Films with (010) faces that contain germanium, work function and mean nearest-neighbour distance from calculation

The table lists the calculated work function and mean nearest-neighbour distance of 12 films with (010) faces that contain germanium, obtained with PBE in CP2K.

```json
[
  {"crystal": "Cu2GeSe3(010)", "crystal structure": "Imm2", "film": "5.9 Å", "work function (eV)": 4.894, "mean nearest-neighbour distance (Å)": 2.38},
  {"crystal": "NiPd2IrGe2(010)", "crystal structure": "P2_1/m", "film": "3.8 Å", "work function (eV)": 4.670, "mean nearest-neighbour distance (Å)": 2.48},
  {"crystal": "PtGe2(010)", "crystal structure": "Pnnm", "film": "12.4 Å", "work function (eV)": 4.665, "mean nearest-neighbour distance (Å)": 2.52},
  {"crystal": "TiGe2(010)", "crystal structure": "Fddd", "film": "10.8 Å", "work function (eV)": 4.612, "mean nearest-neighbour distance (Å)": 2.64},
  {"crystal": "MoSiGe(010)", "crystal structure": "Cmmm", "film": "8.1 Å", "work function (eV)": 4.520, "mean nearest-neighbour distance (Å)": 2.56},
  {"crystal": "WMoSi2Ge2(010)", "crystal structure": "Amm2", "film": "7.0 Å", "work function (eV)": 4.487, "mean nearest-neighbour distance (Å)": 2.55},
  {"crystal": "W2Si3Ge(010)", "crystal structure": "Amm2", "film": "9.2 Å", "work function (eV)": 4.429, "mean nearest-neighbour distance (Å)": 2.54},
  {"crystal": "Ni2SiGe(010)", "crystal structure": "P2_1/m", "film": "6.8 Å", "work function (eV)": 4.421, "mean nearest-neighbour distance (Å)": 2.29},
  {"crystal": "PdPtGe2(010)", "crystal structure": "Pmn2_1", "film": "17.4 Å", "work function (eV)": 4.413, "mean nearest-neighbour distance (Å)": 2.53},
  {"crystal": "NiGe(010)", "crystal structure": "Pnma", "film": "8.7 Å", "work function (eV)": 4.338, "mean nearest-neighbour distance (Å)": 2.35},
  {"crystal": "NiPdSiGe(010)", "crystal structure": "Pmc2_1", "film": "17.8 Å", "work function (eV)": 4.179, "mean nearest-neighbour distance (Å)": 2.39},
  {"crystal": "YGe(010)", "crystal structure": "Cmcm", "film": "10.8 Å", "work function (eV)": 2.502, "mean nearest-neighbour distance (Å)": 2.88}
]
```

The largest work function, 4.894 eV, belongs to Cu2GeSe3(010), the smallest, 2.502 eV, to YGe(010). The table shows no clear relation between mean nearest-neighbour distance and work function.